Comparison of crystals of space group P4mm that contain germanium by Poisson's ratio, Young's modulus, minimum optical phonon frequency and mean nearest-neighbour distance

Below are the Poisson's ratio, Young's modulus, minimum optical phonon frequency and mean nearest-neighbour distance of 15 crystals of space group P4mm that contain germanium, obtained from PET-OMat-S calculations in UPET 0.3.1.

| crystal | Poisson's ratio | Young's modulus (GPa) | min. optical phonon at Γ (cm⁻¹) | mean nearest-neighbour distance (Å) |
|---|---|---|---|---|
| W2Mo2Si7Ge | 0.1949 | 369.03 | 80.6 | 2.6123 |
| WMoSi2Ge2 | 0.1942 | 333.40 | 131.1 | 2.6447 |
| TaMoSi3Ge | 0.1954 | 324.92 | 137.5 | 2.6523 |
| NbWSi3Ge | 0.2095 | 309.16 | 130.0 | 2.6505 |
| TaIrRuGe | 0.3510 | 208.47 | 67.1 | 2.6423 |
| Ni2Ir2SiGe | 0.3564 | 185.02 | 87.2 | 2.3567 |
| NiIrRuGe | 0.3730 | 172.62 | 80.4 | 2.5822 |
| Hf2V2SiGe | 0.3251 | 165.30 | 102.9 | 2.6163 |
| RuMoSi3Ge | 0.3469 | 157.18 | 116.6 | 2.5377 |
| Ni2Pd2SiGe | 0.3563 | 146.84 | 108.0 | 2.3662 |
| Ni2Pt2SiGe | 0.3811 | 137.53 | 85.3 | 2.3669 |
| CoPdSiGe | 0.3549 | 136.03 | 130.9 | 2.3993 |
| NiPdSiGe | 0.3593 | 118.40 | 128.5 | 2.3976 |
| Pd2SiGe | 0.3645 | 108.83 | 100.3 | 2.5259 |
| FeCoSiGe | 0.3962 | 106.19 | 106.5 | 2.4264 |

The Poisson's ratio broadly decreases as the mean nearest-neighbour distance increases across the table. The trend does not hold for FeCoSiGe relative to Ni2Ir2SiGe. The mean nearest-neighbour distance is larger for FeCoSiGe (2.4264 Å) than for Ni2Ir2SiGe (2.3567 Å), while the Poisson's ratio is higher for FeCoSiGe (0.3962) than for Ni2Ir2SiGe (0.3564). At the top of the mean nearest-neighbour distance scale stands TaMoSi3Ge with 2.6523 Å, at the bottom Ni2Ir2SiGe with 2.3567 Å. The mean nearest-neighbour distance is 2.6123 Å for W2Mo2Si7Ge and 2.6163 Å for Hf2V2SiGe, nearly equal, whereas the Poisson's ratio is clearly different at 0.1949 and 0.3251 respectively.